Table of band gaps for crystals that contain silicon

Below are 7 crystals that contain silicon with their band gaps. The values come from calculations with r2SCAN, run in VASP. The crystal structures used here were relaxed beforehand with PBEsol. The mean atomic mass comes from the chemical formula, not from the calculations.

\begin{tabular}{lrrr}
\hline
crystal & structure & mean atomic mass (u) & band gap (eV) \\
\hline
MoSiGe & I4mm & 65.55 & 0.00 \\
TaVSi4 & Amm2 & 57.37 & 0.00 \\
NiRuSi4 & R-3m & 45.35 & 0.00 \\
Si3C7 & R3m & 16.83 & 0.20 \\
HfSi2SnO8 & Pmmm & 40.11 & 2.67 \\
Si5GeN8 & R-3m & 23.22 & 2.99 \\
ScGaSi2O7 & C2 & 25.71 & 4.85 \\
\hline
\end{tabular}

Crystals with a larger band gap mostly have a lower mean atomic mass. ScGaSi2O7 and Si3C7 go against this. The band gap of ScGaSi2O7 is larger, 4.85 eV against 0.20 eV. Yet its mean atomic mass is higher, 25.71 u against 16.83 u.